Calculated volume per atom, effective electron mass and formation energy of crystals that contain tantalum

We calculated the volume per atom, effective electron mass and formation energy for 11 crystals that contain tantalum with LDA in VASP 6.6.1. The results are given in the table.

\begin{tabular}{lrrrr}
\hline
crystal & structure & volume per atom (Å³) & electron mass (mₑ) & formation energy (eV/atom) \\
\hline
TaSbC2 & R3m & 18.15 & 0.5 & 0.68 \\
TaInGe2O6 & Fm-3m & 12.86 & 0.3 & -1.75 \\
TaNbCu2O6 & R32 & 10.69 & 0.6 & -2.31 \\
Ta2VSbO10 & Pm & 11.49 & 0.8 & -2.62 \\
TaAlSiGeO8 & I-4m2 & 9.89 & 0.9 & -2.87 \\
Ba2TaBiO6 & I4/m & 15.29 & 0.5 & -2.90 \\
Na2TaNbO6 & P4/mmm & 12.05 & 0.4 & -2.91 \\
Li2TaNbO6 & C2/m & 11.41 & 1.4 & -2.94 \\
NaLiTa2O6 & Pmm2 & 12.12 & 0.5 & -2.98 \\
TaNbAl2O8 & I-4m2 & 10.40 & 1.8 & -3.21 \\
Ca2TaAlO6 & I4/m & 10.78 & 1.2 & -3.51 \\
\hline
\end{tabular}

The effective electron mass was largest for TaNbAl2O8 and smallest for TaInGe2O6, with values of 1.8 mₑ and 0.3 mₑ. Crystals with a larger volume per atom mostly had a smaller effective electron mass, though the tendency was not strict. Comparing TaSbC2 with TaInGe2O6 gave a counterexample. The volume per atom of TaSbC2, 18.15 Å³, was larger than that of TaInGe2O6, 12.86 Å³, whereas its effective electron mass, 0.5 mₑ, was larger than the 0.3 mₑ found for TaInGe2O6. Averaged over the 3 crystals that contain aluminium, the effective electron mass was 1.3 mₑ. The remaining crystals averaged 0.6 mₑ.